The table below lists the Poisson's ratio, Fermi velocity and elastic constant C33 of 9 crystals that contain nickel, all calculated with PBEsol in VASP.

| crystal | Poisson's ratio | mean Fermi velocity (×10⁵ m/s) | C33 (GPa) |
|---|---|---|---|
| Ni2AsP (P-6m2) | 0.35 | 5.65 | 265 |
| NiPtRu2 (P3m1) | 0.33 | 3.15 | 480 |
| ZnGaNi2 (P4/mmm) | 0.39 | 5.30 | 176 |
| Zr2NiPd (P4/mmm) | 0.46 | 3.51 | 165 |
| NiRh2 (P-3m1) | 0.28 | 3.41 | 480 |
| InNiAu2 (I-4m2) | 0.42 | 6.65 | 184 |
| TaNi2 (I4/mmm) | 0.35 | 4.17 | 423 |
| NiCu2Ru (I4/mmm) | 0.36 | 1.85 | 247 |
| Zr2NiAg (P4/mmm) | 0.38 | 3.95 | 173 |

As a rule, though not without exceptions, the Poisson's ratio is lower where the elastic constant C33 is higher. The rule does not hold for every pair. InNiAu2 has a higher elastic constant C33 than Zr2NiAg (184 GPa against 173 GPa), yet a higher Poisson's ratio (0.42 against 0.38). Across the table, Poisson's ratios run from 0.28 for NiRh2 to 0.46 for Zr2NiPd.